## Point defects in crystals that contain zinc compared by change in volume per atom, distance to the site's neighbours and maximum gap near the Fermi level

This entry collects the change in volume per atom, distance to the site's neighbours and maximum gap near the Fermi level of 7 point defects in crystals that contain zinc. All values come from PBE+D3(BJ) calculations run in CP2K.

```json
[
  {"crystal": "Zn5CdS6", "crystal structure": "R3m", "defect": "20% Al", "change in volume (%)": 1.752, "mean distance to neighbours (Å)": 2.3249, "max. gap near the Fermi level (eV)": 1.498},
  {"crystal": "Zn4Se3S", "crystal structure": "Cm", "defect": "8.33% As", "change in volume (%)": 0.005, "mean distance to neighbours (Å)": 2.4146, "max. gap near the Fermi level (eV)": 1.256},
  {"crystal": "Zn6SeS5", "crystal structure": "P3m1", "defect": "Ga-doped, cell of 36 atoms", "change in volume (%)": 1.228, "mean distance to neighbours (Å)": 2.4693, "max. gap near the Fermi level (eV)": 1.188},
  {"crystal": "ZnTe", "crystal structure": "zinc blende", "defect": "6.25% Al", "change in volume (%)": 1.219, "mean distance to neighbours (Å)": 2.6820, "max. gap near the Fermi level (eV)": 1.134},
  {"crystal": "MgZn2Cd2Te5", "crystal structure": "Imm2", "defect": "20% As", "change in volume (%)": -4.735, "mean distance to neighbours (Å)": 2.5582, "max. gap near the Fermi level (eV)": 0.769},
  {"crystal": "ZnCd2HgTe4", "crystal structure": "I-4", "defect": "Bi-doped, cell of 32 atoms", "change in volume (%)": 2.400, "mean distance to neighbours (Å)": 3.0589, "max. gap near the Fermi level (eV)": 0.615},
  {"crystal": "Zn2HgTe2Se", "crystal structure": "I-4m2", "defect": "Li-doped, cell of 30 atoms", "change in volume (%)": -2.048, "mean distance to neighbours (Å)": 2.6386, "max. gap near the Fermi level (eV)": 0.468}
]
```

The distance to the site's neighbours and the maximum gap near the Fermi level largely move against each other, and a smaller maximum gap near the Fermi level is found mostly among the crystals whose distance to the site's neighbours is larger. Among the crystals that break the pattern are ZnTe with 6.25% Al and MgZn2Cd2Te5 with 20% As, where a larger distance to the site's neighbours for ZnTe with 6.25% Al (2.6820 Å against 2.5582 Å) goes with a larger maximum gap near the Fermi level (1.134 eV against 0.769 eV). The maximum gap near the Fermi level ranges from 0.468 eV for Li-doped Zn2HgTe2Se to 1.498 eV for Zn5CdS6 with 20% Al.